We calculated formation energy and lattice parameter a for 10 crystals of space group I4/m that contain platinum. The runs used PBEsol in VASP 6.6.1. Results are in the table. The calculations do not give the mean atomic mass. The formula fixes it.

| crystal | formation energy (eV/atom) | mean atomic mass (u) | a (Å) |
|---|---|---|---|
| PtIr4 | 0.049 | 192.79 | 6.0885 |
| Pt4Mo | -0.290 | 175.25 | 6.2003 |
| Ni2Pt12Ru | -0.012 | 170.63 | 6.1028 |
| Ni2CuPt12 | -0.044 | 168.13 | 6.0763 |
| Co2NiPt12 | -0.031 | 167.83 | 6.0837 |
| CoNi2Pt12 | -0.031 | 167.82 | 6.0790 |
| FeNi2Pt12 | -0.067 | 167.61 | 6.0853 |
| VPt4 | -0.378 | 166.25 | 8.6878 |
| Al4Pt | -0.388 | 60.60 | 6.1916 |
| Sr2TiPtO6 | -2.465 | 51.42 | 5.5081 |

There is no clear trend between the mean atomic mass and the lattice parameter a here. Co2NiPt12 (167.83 u) and VPt4 (166.25 u) are close in mean atomic mass. Their lattice parameter a values, 6.0837 Å and 8.6878 Å, are well apart.